This table gathers calculated values of mean nearest-neighbour distance, band gap and electron affinity for 15 films with (0001) faces that contain oxygen. The calculations used r2SCAN and were run in VASP 6.6.1.

```
crystal       crystal structure    film  mean nearest-neighbour distance (Å)  band gap (eV)  electron affinity (eV)
La2O3(0001)               P-3m1  12.1 Å                                 2.43          4.465                    1.28
LaOF(0001)                 R-3m   6.7 Å                                 2.42          4.699                    1.08
Pr2O3(0001)               P-3m1   5.9 Å                                 2.37          0.501                    3.26
Y2O3(0001)                P-3m1  11.6 Å                                 2.27          4.778                    1.83
LuOF(0001)                 R-3m   6.2 Å                                 2.25          4.992                    1.74
LuInO3(0001)                R-3   9.8 Å                                 2.12          2.590                    1.31
Sc2O3(0001)               P-3m1  11.1 Å                                 2.12          4.341                    2.96
In2O3(0001)                R-3c   7.3 Å                                 2.07          2.086                    4.64
ScInO3(0001)                R-3   9.6 Å                                 2.06          3.468                    3.07
ZnSnO3(0001)                R-3  18.7 Å                                 2.01          2.395                    4.65
SnO2(0001)               P3_221   8.3 Å                                 1.95          2.299                    5.38
Ga2O3(0001)                R-3c  11.2 Å                                 1.89          3.455                    3.52
MgSiO3(0001)                R-3  13.7 Å                                 1.81          4.575                    0.62
GeO2(0001)               P3_221  11.4 Å                                 1.74          4.236                    4.47
SiO2(0001)               P3_221   9.1 Å                                 1.58          4.413                    4.29
```

- Among these crystals, LuOF(0001) has the largest band gap (4.992 eV) and Pr2O3(0001) the smallest (0.501 eV).
- The band gap and the electron affinity broadly move in opposite directions: where the band gap is larger, the electron affinity is mostly smaller.
- SiO2(0001) and LuInO3(0001) go against this trend: SiO2(0001) has the larger band gap of the two (4.413 eV against 2.590 eV), yet its electron affinity is larger (4.29 eV against 1.31 eV).
- A similar band gap does not mean a similar electron affinity: La2O3(0001) and SiO2(0001) have 4.465 eV and 4.413 eV, but 1.28 eV and 4.29 eV.